# Computed ionisation energy and mean nearest-neighbour distance for films that contain copper

Below are ionisation energy and mean nearest-neighbour distance of 8 films that contain copper. The values come from PBEsol calculations run in GPAW 26.7.0.

```json
[
  {"crystal": "Cu2GeS3(010)", "crystal structure": "Cc", "film": "11.1 Å", "ionisation energy (eV)": 5.1, "mean nearest-neighbour distance (Å)": 2.24},
  {"crystal": "Li3Cu2I5(001)", "crystal structure": "–", "film": "15 Å, Cu at the surface", "ionisation energy (eV)": 5.0, "mean nearest-neighbour distance (Å)": 2.76},
  {"crystal": "InCuSe2(110)", "crystal structure": "I-42d", "film": "4.1 Å", "ionisation energy (eV)": 5.3, "mean nearest-neighbour distance (Å)": 2.43},
  {"crystal": "CuBr(110)", "crystal structure": "zinc blende", "film": "7.9 Å", "ionisation energy (eV)": 5.3, "mean nearest-neighbour distance (Å)": 2.39},
  {"crystal": "AlCuO2(11-20)", "crystal structure": "P6_3/mmc", "film": "7.1 Å", "ionisation energy (eV)": 4.7, "mean nearest-neighbour distance (Å)": 1.83},
  {"crystal": "YCuTe2(11-20)", "crystal structure": "P3m1", "film": "4.3 Å", "ionisation energy (eV)": 5.1, "mean nearest-neighbour distance (Å)": 2.62},
  {"crystal": "AlCuTe2(110)", "crystal structure": "I-42d", "film": "6.4 Å", "ionisation energy (eV)": 5.1, "mean nearest-neighbour distance (Å)": 2.55},
  {"crystal": "Rb2CuBr2Cl2(001)", "crystal structure": "Cmce", "film": "3.6 Å", "ionisation energy (eV)": 5.6, "mean nearest-neighbour distance (Å)": 2.56}
]
```

Within these crystals, mean nearest-neighbour distance says little about ionisation energy. The highest ionisation energy in the table belongs to Rb2CuBr2Cl2(001) (5.6 eV), the lowest to AlCuO2(11-20) (4.7 eV).